Here we consider 7 crystals that contain boron and report their band gaps, which were calculated at the MGGAC level with VASP 6.6.1. The geometries were taken from an earlier relaxation with PBEsol. Unlike the other columns, the mean atomic mass is fixed by the formula and needs no calculation.

```
crystal   structure  mean atomic mass (u)  band gap (eV)
ScBN2          P3m1                 20.95            2.4
AlBN2          P3m1                 16.45            5.1
Fe6Ge2B       P-62m                 54.57            0.0
InBN2          P3m1                 38.41            1.2
GaBN2          P3m1                 27.14            4.1
Fe6Si2B       P-62m                 44.67            0.0
Fe6SiGeB        P-6                 49.62            0.0
```

In the sequence AlBN2 5.1 eV, GaBN2 4.1 eV, InBN2 1.2 eV, where only one element changes down a group, each step brings a decrease in band gap. In most cases, a crystal with a larger band gap than another has a lower mean atomic mass.

Among the departures from this tendency is GaBN2. Its band gap of 4.1 eV exceeds the 2.4 eV of ScBN2, whereas its mean atomic mass (27.14 u) is higher than the 20.95 u found for ScBN2. The mean band gap is 0.0 eV among the 3 crystals that contain iron and 3.2 eV among the remaining ones.